The table below lists the elastic constant C11, transverse speed of sound and bulk modulus of 12 crystals that contain strontium, all calculated with PET-OMAD-S in UPET.

| crystal | structure | C11 (GPa) | transverse speed of sound (km/s) | bulk modulus (GPa) |
|---|---|---|---|---|
| Sr2Hg | I4/mmm | 43 | 1.6 | 21 |
| SrMg2InSn | I4mm | 56 | 2.2 | 38 |
| SrBi3 | Cu3Au type | 64 | 1.4 | 47 |
| Sr6GaP5 | P6_3/mcm | 67 | 2.6 | 36 |
| SrAgGe3 | I4mm | 82 | 1.8 | 63 |
| SrSi2 | P4_332 | 84 | 3.0 | 58 |
| SrPdTe | I4_1md | 88 | 1.8 | 60 |
| SrZn3Cu2 | P6/mmm | 106 | 2.3 | 75 |
| SrZnCuGe2 | I-4m2 | 127 | 2.3 | 69 |
| SrCuPdGe2 | I-4m2 | 140 | 2.3 | 80 |
| SrSb2O6 | P-31m | 217 | 2.9 | 93 |
| SrWO3 | cubic perovskite | 377 | 2.7 | 206 |

SrWO3 came out with the highest elastic constant C11 (377 GPa), while Sr2Hg had the lowest elastic constant C11 (43 GPa). In most cases, a crystal with a higher elastic constant C11 also showed a higher bulk modulus. Sr6GaP5 and SrMg2InSn were one exception. Although Sr6GaP5 had the higher elastic constant C11 (67 GPa, against 56 GPa for SrMg2InSn), its bulk modulus of 36 GPa was lower than the 38 GPa of SrMg2InSn.